**Computed volume per atom and density for a set of crystals that contain yttrium**

This section turns to 8 crystals that contain yttrium, whose volume per atom and density were computed with revPBE as implemented in GPAW and are listed in the table that follows. Volumes calculated with revPBE tend to be slightly larger than measured ones, which makes the resulting densities slightly too low.

```json
[
  {"crystal": "Y2MgTe4", "structure": "P-6m2", "volume per atom (Å³)": 41.69, "density (g/cm³)": 4.055},
  {"crystal": "YZn", "structure": "CsCl type", "volume per atom (Å³)": 23.39, "density (g/cm³)": 5.478},
  {"crystal": "YPt5", "structure": "P6/mmm", "volume per atom (Å³)": 18.64, "density (g/cm³)": 15.804},
  {"crystal": "YTe", "structure": "WC type", "volume per atom (Å³)": 30.06, "density (g/cm³)": 5.981},
  {"crystal": "Y2ZnHg", "structure": "Heusler", "volume per atom (Å³)": 25.10, "density (g/cm³)": 7.339},
  {"crystal": "YPtBi", "structure": "half-Heusler", "volume per atom (Å³)": 25.93, "density (g/cm³)": 10.521},
  {"crystal": "YTe", "structure": "rock salt", "volume per atom (Å³)": 29.78, "density (g/cm³)": 6.036},
  {"crystal": "YNiBi", "structure": "half-Heusler", "volume per atom (Å³)": 23.16, "density (g/cm³)": 8.521}
]
```

The density and the volume per atom tend to run in opposite directions here: a higher density usually goes together with a smaller volume per atom. An exception can be seen in YPtBi compared with YZn, since YPtBi has a higher density (10.521 g/cm³ as opposed to 5.478 g/cm³) but a larger volume per atom (25.93 Å³ as opposed to 23.39 Å³). Although YPtBi has the larger volume per atom, it is the denser of the two, because its atoms are heavier on average, with a mean atomic mass of 164.32 u against 77.14 u for YZn. The 3 crystals that contain tellurium have a mean density of 5.357 g/cm³, while the remaining ones have a mean of 9.533 g/cm³. The highest density in the table is found for YPt5, namely 15.804 g/cm³, and the lowest for Y2MgTe4, namely 4.055 g/cm³.